The following table gives the calculated distance to the site's neighbours and density of states near the Fermi level of 10 point defects in crystals that contain nitrogen. The calculations were carried out with r2SCAN in the unnamed code.

```
crystal     crystal structure                                              defect  mean distance to neighbours (Å)  DOS within 0.4 eV of the Fermi level (states/eV per atom)
Ga2In2AsN3                R3m                          Mg-doped, cell of 32 atoms                            2.110                                                       0.06
NbN                   WC type                          Sb-doped, cell of 36 atoms                            2.386                                                       0.08
Al3AsN2                 I-4m2  11.1% Se, −0.75% biaxial strain in the (001) plane                            2.395                                                       0.08
ZrHfN2                  P-6m2                                             5.56% C                            2.275                                                       0.24
ZrN                 rock salt                                             3.7% Ru                            2.269                                                       0.33
MoN                  P6_3/mmc                                            6.25% Zn                            2.251                                                       0.35
Hf2TiN3                P2_1/m                                            12.5% Zr                            2.271                                                       0.36
Zr4HfN4                  I4/m                          Bi-doped, cell of 36 atoms                            2.484                                                       0.36
VMoN2                   P-6m2                          Sb-doped, cell of 36 atoms                            2.258                                                       0.47
Ta2CN                  Cmc2_1                           O-doped, cell of 32 atoms                            2.279                                                       0.47
```

A nearly equal distance to the site's neighbours is found for ZrHfN2 with 5.56% C (2.275 Å) and O-doped Ta2CN (2.279 Å), whereas the density of states near the Fermi level is 0.24 states/eV per atom for the former and 0.47 states/eV per atom for the latter. When the entries are compared, no systematic connection is found between the distance to the site's neighbours and the density of states near the Fermi level.